## Density and mean nearest-neighbour distance for crystals of space group Immm

This table holds density and mean nearest-neighbour distance of 17 crystals of space group Immm, all worked out by calculation in SIESTA with PBEsol.

```
crystal,density (g/cm³),mean nearest-neighbour distance (Å)
InTe,6.85,2.9319
La3Au4Sn4,10.39,2.9108
Rb2PtSe2,6.15,2.8668
InP,5.82,2.7470
Cd3Se2S,6.85,2.7345
Zn3Te2Se,6.77,2.7210
In2Se3,5.90,2.7182
Fe2NiCu2,8.91,2.4586
Co2NiCu2,9.43,2.4440
Co2NiSi6,5.03,2.3026
TaNb2C3,10.07,2.2201
Mg3Cd2O5,5.73,2.1489
Na2CrO2,3.22,2.1109
Ca2Zn3O5,5.03,2.0763
Ca2CuO3,4.32,2.0415
Li2CuO2,3.68,1.9414
ZrSi2SnO8,5.32,1.8520
```

A higher density tends to go with a larger mean nearest-neighbour distance, though not in every case. One exception: TaNb2C3 has a higher density than InP, 10.07 g/cm³ against 5.82 g/cm³, but a smaller mean nearest-neighbour distance, 2.2201 Å against 2.7470 Å. Among the crystals, the 6 that contain oxygen average 4.55 g/cm³ in density. The others average 7.47 g/cm³.